## Computed net spin moment per atom, work function and surface energy for a set of films with (100) faces

For 11 films with (100) faces, the table reports net spin moment per atom, work function and surface energy as obtained from calculations with PBE. These calculations were carried out in VASP.

```
crystal         crystal structure    film  net moment per atom (μB)  work function (eV)  surface energy (J/m²)
TiNbO4(100)                 I-4m2   3.9 Å                     0.000               3.989                   0.49
TiRuO4(100)                  Cmmm   6.5 Å                     0.312               5.787                   0.75
TaVO4(100)                   Cmmm   9.9 Å                     0.313               4.229                   1.01
PtRuO4(100)                  Cmmm  12.9 Å                     0.115               6.320                   1.10
Fe3Co2Pt(100)                P2/m  12.6 Å                     2.033               4.848                   1.73
GdPdRuSi2(100)              I-4m2   8.2 Å                     1.415               4.023                   1.74
FeNi(100)                    C2/m   8.3 Å                     1.681               4.819                   1.93
FeCoNi(100)                  Imm2   3.7 Å                     1.796               4.308                   2.29
Fe2CoNi(100)               I4/mmm   7.3 Å                     1.987               4.625                   2.35
FeCo(100)                    Cmmm   7.1 Å                     2.274               3.988                   2.49
Fe3C(100)                    Pnma  10.0 Å                     1.516               4.124                   2.95
```

Of the crystals listed, FeCo(100) has the largest net spin moment per atom, at 2.274 μB. The smallest net spin moment per atom belongs to TiNbO4(100), at 0.000 μB. Crystals with a higher surface energy tend to have a larger net spin moment per atom. The trend does not hold for Fe3C(100) relative to Fe3Co2Pt(100). The surface energy is higher for Fe3C(100) (2.95 J/m²) than for Fe3Co2Pt(100) (1.73 J/m²). The net spin moment per atom of Fe3C(100) (1.516 μB) is nonetheless smaller than that of Fe3Co2Pt(100) (2.033 μB). A mean net spin moment per atom of 0.185 μB is found for the 4 crystals that contain oxygen. The other crystals give a mean of 1.815 μB.